# Calculated longitudinal speed of sound, volume per atom and Debye temperature for crystals that contain carbon

The table lists longitudinal speed of sound, volume per atom and Debye temperature for 11 crystals that contain carbon, calculated with HSE06 in the unnamed plane-wave code.

| crystal | longitudinal speed of sound (km/s) | volume per atom (Å³) | elastic Debye temperature (K) |
|---|---|---|---|
| MgSn3C4N8 (R-3m) | 5.247 | 14.86 | 354 |
| Zn2Ni6C (Fm-3m) | 5.942 | 10.54 | 475 |
| Ti7TaC4 (R3m) | 6.669 | 13.26 | 501 |
| YScCO (P6_3mc) | 7.361 | 15.30 | 539 |
| Nb6CN2 (P-31m) | 7.471 | 13.41 | 565 |
| HfTi3CN3 (Pm-3m) | 8.505 | 10.11 | 772 |
| Nb4CN3 (Fmm2) | 8.750 | 10.80 | 772 |
| Ti3AlC (Pm-3m) | 8.797 | 14.25 | 717 |
| Zr2VC3 (P-3m1) | 8.932 | 11.41 | 794 |
| Nb2VC3 (P-3m1) | 9.231 | 10.27 | 833 |
| Ti2VC3 (P-3m1) | 10.644 | 9.49 | 1015 |

The longitudinal speed of sound and the Debye temperature largely follow each other: a higher longitudinal speed of sound usually comes with a higher Debye temperature. Ti3AlC departs from this. Its longitudinal speed of sound is higher than that of HfTi3CN3 (8.797 km/s against 8.505 km/s), yet its Debye temperature is lower (717 K against 772 K).

The calculations do not establish that these crystals can all be made. Some have never existed outside of paper.